### Formation energy, density of states near the Fermi level and volume per atom of crystals of space group Fm-3m

The formation energy, density of states near the Fermi level and volume per atom shown below were computed for 8 crystals of space group Fm-3m using r2SCAN+rVV10 in the unnamed code.

| crystal | formation energy (eV/atom) | DOS within 0.2 eV of the Fermi level (states/eV per atom) | volume per atom (Å³) |
|---|---|---|---|
| ZrNbPb2O6 | −2.4579 | 0.390 | 13.773 |
| Ba2TaRuO6 | −2.8194 | 0.331 | 13.197 |
| Ba2TiTaO6 | −3.4093 | 0.228 | 13.166 |
| La2ZrCoO6 | −3.0823 | 0.487 | 12.905 |
| Cu7Au | 0.0052 | 0.293 | 12.155 |
| Cu7Pd | −0.0448 | 0.277 | 11.794 |
| Cu7Rh | 0.0056 | 0.435 | 11.677 |
| NiCu7 | 0.0058 | 0.317 | 11.130 |

The volume per atom ranges from 11.130 Å³ for NiCu7 to 13.773 Å³ for ZrNbPb2O6. The volume per atom and the formation energy broadly move in opposite directions: where the volume per atom is larger, the formation energy is usually lower. Among the departures from this tendency is ZrNbPb2O6. Its volume per atom of 13.773 Å³ exceeds the 13.166 Å³ of Ba2TiTaO6, whereas its formation energy (−2.4579 eV/atom) is higher than the −3.4093 eV/atom found for Ba2TiTaO6.